# Calculated transverse speed of sound, Young's modulus, Poisson's ratio and mean nearest-neighbour distance of crystals that contain strontium

We calculate the transverse speed of sound, Young's modulus, Poisson's ratio and mean nearest-neighbour distance of 13 crystals that contain strontium with MACE-MPA-0 in MACE, and the following table reports the results.

\begin{tabular}{lrrrrr}
\hline
crystal & structure & transverse speed of sound (km/s) & Young's modulus (GPa) & Poisson's ratio & mean nearest-neighbour distance (Å) \\
\hline
K3Sr & Cu3Au type & 1.19 & 4.6 & 0.31 & 4.590 \\
Sr2CuS2O & Immm & 2.27 & 59.2 & 0.34 & 2.382 \\
Sr2TiIrS6 & I4/m & 2.49 & 79.1 & 0.33 & 2.533 \\
SrRu2PbO6 & Amm2 & 2.55 & 133.7 & 0.32 & 2.130 \\
SrH2 & Pnma & 2.58 & 54.0 & 0.24 & 2.479 \\
SrTi2PbO6 & Amm2 & 2.66 & 102.0 & 0.25 & 1.995 \\
BaSr5O6 & P-62m & 2.76 & 99.2 & 0.27 & 2.570 \\
Sr3Ni2O5 & Immm & 3.04 & 119.9 & 0.23 & 2.158 \\
Sr6Li2SbAsO12 & R-3 & 3.21 & 130.4 & 0.27 & 2.119 \\
Sr4TiSnO8 & C2/m & 3.39 & 153.8 & 0.28 & 2.136 \\
BaSrZrSnO6 & P4\_2/mmc & 3.73 & 209.8 & 0.25 & 2.258 \\
SrSnO3 & cubic perovskite & 3.75 & 213.1 & 0.25 & 2.225 \\
SrTi2SnO6 & P4/mmm & 4.13 & 235.4 & 0.28 & 2.133 \\
\hline
\end{tabular}

The Young's modulus and the transverse speed of sound largely move together: where the Young's modulus is higher, the transverse speed of sound is usually higher too. One exception concerns SrRu2PbO6 and BaSr5O6: SrRu2PbO6 has the higher Young's modulus, 133.7 GPa compared with 99.2 GPa, but its transverse speed of sound, 2.55 km/s, is lower than the 2.76 km/s of BaSr5O6.

The 4 crystals that contain tin have a mean transverse speed of sound of 3.75 km/s, the others one of 2.53 km/s. Among these crystals, SrTi2SnO6 has the highest transverse speed of sound, 4.13 km/s, and K3Sr the lowest, 1.19 km/s.